The table lists elastic constant C11, basal-plane lattice thermal conductivity at 300 K, transverse speed of sound and band gap for 6 crystals of space group I-4m2 that contain tellurium, calculated with PBEsol in VASP 6.6.1.

```
crystal      C11 (GPa)  basal-plane lattice thermal conductivity at 300 K (W/(m K))  transverse speed of sound (km/s)  band gap (eV)
Hg3TeS2             80                                                            1                             1.312           0.00
KLiZnTe2            57                                                            1                             1.593           1.51
Zn2HgTe3            78                                                            3                             1.740           0.39
Mg2Zn2CdTe5         68                                                            6                             1.789           1.33
Mg3Te2S             66                                                            7                             1.931           2.02
MgZn2Te3            75                                                           13                             1.917           1.45
```

Mg3Te2S has the largest band gap (2.02 eV), Hg3TeS2 the smallest (0.00 eV). As a rule, though not without exceptions, a crystal with a larger band gap has a lower elastic constant C11. Not every pair follows this. For Mg3Te2S the band gap is 2.02 eV, for KLiZnTe2 it is 1.51 eV, yet the elastic constant C11 of Mg3Te2S, at 66 GPa, is higher than the 57 GPa of KLiZnTe2. The mean band gap is 1.60 eV among the 3 crystals that contain magnesium and 0.63 eV among the rest.